The table lists 9 crystals of space group I-4 that contain selenium. For each, it gives the formation energy, lattice parameter a and band gap. All values were calculated with HSE06 in the unnamed code.

```
crystal     formation energy (eV/atom)  a (Å)  band gap (eV)
AlCu2BSe4                       -0.513   5.46           2.65
LiGa2AgSe4                      -0.814   5.96           2.30
GaCu2BSe4                       -0.429   5.48           2.12
HfZnCu2Se4                      -0.797   5.72           2.10
ZrZnCu2Se4                      -0.809   5.72           1.86
InCu2BSe4                       -0.394   5.55           1.77
Ga2CuAgSe4                      -0.599   5.82           1.32
TlCu2BSe4                       -0.258   5.57           1.02
Cu2ZnSnSe4                      -0.529   5.74           0.87
```

Among these crystals, LiGa2AgSe4 has the largest lattice parameter a. AlCu2BSe4 has the smallest one. Compare the lattice parameter a with the formation energy. Crystals with a larger lattice parameter a mostly have a lower formation energy. This is a tendency, not a rule. An exception is TlCu2BSe4 compared with AlCu2BSe4. Its lattice parameter a is larger: 5.57 Å versus 5.46 Å. Its formation energy is higher: -0.258 eV/atom versus -0.513 eV/atom. One element moves down its group in AlCu2BSe4 5.46 Å, GaCu2BSe4 5.48 Å, InCu2BSe4 5.55 Å, TlCu2BSe4 5.57 Å. Each step raises the lattice parameter a.